With PBEsol in VASP, we calculate the band gap, ionisation energy and electron affinity of 20 films with (100) faces that contain oxygen and list them below.

| crystal | crystal structure | film | band gap (eV) | ionisation energy (eV) | electron affinity (eV) |
|---|---|---|---|---|---|
| ZrO2(100) | Pca2_1 | 10.5 Å | 3.525 | 7.3 | 3.8 |
| HfO2(100) | – | 7 Å, O at the surface | 3.725 | 5.8 | 2.1 |
| TiO2(100) | I4_1/amd | 7.5 Å | 2.343 | 7.2 | 4.9 |
| ZrTiO4(100) | C2/m | 15.2 Å | 1.943 | 6.0 | 4.1 |
| MgSiO3(100) | C2/m | 5.2 Å | 2.928 | 6.4 | 3.5 |
| ZrSi3O8(100) | Cmmm | 9.1 Å | 1.927 | 6.8 | 4.9 |
| TaCrO4(100) | Pmn2_1 | 6.1 Å | 0.384 | 5.2 | 4.8 |
| BSbO4(100) | I-4 | 4.8 Å | 3.355 | 6.3 | 3.0 |
| RbO(100) | Immm | 8.3 Å | 0.985 | 1.9 | 0.9 |
| SnSiO4(100) | I-4 | 8.0 Å | 3.014 | 8.4 | 5.4 |
| BiVO4(100) | P4/nbm | 11.2 Å | 1.696 | 7.1 | 5.4 |
| CsAuO(100) | Cmcm | 8.7 Å | 1.109 | 3.0 | 1.9 |
| TiSiO4(100) | Pmn2_1 | 7.0 Å | 1.557 | 5.9 | 4.4 |
| AlInO3(100) | C2/m | 12.6 Å | 2.544 | 6.7 | 4.2 |
| Sr2FeClO3(100) | P4/nmm | 3.9 Å | 0.558 | 4.5 | 3.9 |
| BaCaCu2O3(100) | – | 13 Å, Ca at the surface | 1.467 | 4.0 | 2.5 |
| Y2TeO2(100) | I4/mmm | 3.9 Å | 1.293 | 4.5 | 3.2 |
| TaNbO5(100) | Pmn2_1 | 3.8 Å | 2.790 | 6.8 | 4.0 |
| HfTiO4(100) | C2 | 9.7 Å | 3.020 | 7.7 | 4.7 |
| TiSnO4(100) | Pmn2_1 | 6.2 Å | 1.665 | 6.8 | 5.1 |

Where the ionisation energy is higher, the electron affinity tends to be larger too. The tendency fails for ZrO2(100) against TaCrO4(100): the ionisation energy of ZrO2(100) is higher (7.3 eV versus 5.2 eV), and still its electron affinity is smaller (3.8 eV versus 4.8 eV). Compare HfO2(100) and TiSiO4(100). Their ionisation energy nearly matches (5.8 eV, 5.9 eV), while the electron affinity clearly differs (2.1 eV, 4.4 eV).